Gap between filled and empty levels and maximum atomic spin moment of point defects in crystals that contain silicon

The gap between filled and empty levels and maximum atomic spin moment of 12 point defects in crystals that contain silicon are listed in the table below. All values were calculated at the HSE06@PBE level with GPAW. The crystal structures had been relaxed beforehand with r2SCAN.

```json
[
  {"crystal": "BaSi6N8", "crystal structure": "Imm2", "defect": "6.25% C", "gap between filled and empty levels (eV)": 1.52, "max. spin moment of an atom (μB)": 0.179},
  {"crystal": "La2Si2O7", "crystal structure": "P2_1/m", "defect": "25% Bi", "gap between filled and empty levels (eV)": 1.29, "max. spin moment of an atom (μB)": 0.182},
  {"crystal": "Si2N2O", "crystal structure": "Cmc2_1", "defect": "N vacancy, cell of 29 atoms", "gap between filled and empty levels (eV)": 1.71, "max. spin moment of an atom (μB)": 0.182},
  {"crystal": "ZrSi5N8", "crystal structure": "I-4", "defect": "N vacancy (next to 3 Si), cell of 27 atoms", "gap between filled and empty levels (eV)": 1.09, "max. spin moment of an atom (μB)": 0.191},
  {"crystal": "SiP", "crystal structure": "–", "defect": "Si-on-P antisite (site 3 of 3), sheet, cell of 36 atoms", "gap between filled and empty levels (eV)": 1.03, "max. spin moment of an atom (μB)": 0.194},
  {"crystal": "Cd2SiGeO6", "crystal structure": "R3", "defect": "Cd-on-Ge antisite, cell of 40 atoms", "gap between filled and empty levels (eV)": 1.36, "max. spin moment of an atom (μB)": 0.204},
  {"crystal": "Si3Ge3N8", "crystal structure": "R3", "defect": "C-doped, cell of 28 atoms", "gap between filled and empty levels (eV)": 2.20, "max. spin moment of an atom (μB)": 0.220},
  {"crystal": "Si5GeN8", "crystal structure": "Cc", "defect": "C-doped, cell of 28 atoms", "gap between filled and empty levels (eV)": 2.08, "max. spin moment of an atom (μB)": 0.231},
  {"crystal": "SiGe3O8", "crystal structure": "Cmmm", "defect": "As-doped, cell of 24 atoms", "gap between filled and empty levels (eV)": 1.31, "max. spin moment of an atom (μB)": 0.260},
  {"crystal": "SiO2", "crystal structure": "C2", "defect": "6.25% N", "gap between filled and empty levels (eV)": 2.65, "max. spin moment of an atom (μB)": 0.283},
  {"crystal": "SnSiO4", "crystal structure": "C222_1", "defect": "Sn vacancy, cell of 23 atoms", "gap between filled and empty levels (eV)": 2.31, "max. spin moment of an atom (μB)": 0.486},
  {"crystal": "SiGeO4", "crystal structure": "C222_1", "defect": "Si vacancy, cell of 23 atoms", "gap between filled and empty levels (eV)": 2.83, "max. spin moment of an atom (μB)": 0.597}
]
```

The smallest maximum atomic spin moment is obtained for BaSi6N8 with 6.25% C, with 0.179 μB, and the largest for the Si vacancy in SiGeO4, with 0.597 μB. In most cases, the maximum atomic spin moment is larger where the gap between filled and empty levels is larger. A deviation is observed for BaSi6N8 with 6.25% C compared with the Si-on-P antisite in SiP. Its gap between filled and empty levels is larger (1.52 eV against 1.03 eV), but its maximum atomic spin moment (0.179 μB) is smaller than that of the Si-on-P antisite in SiP (0.194 μB).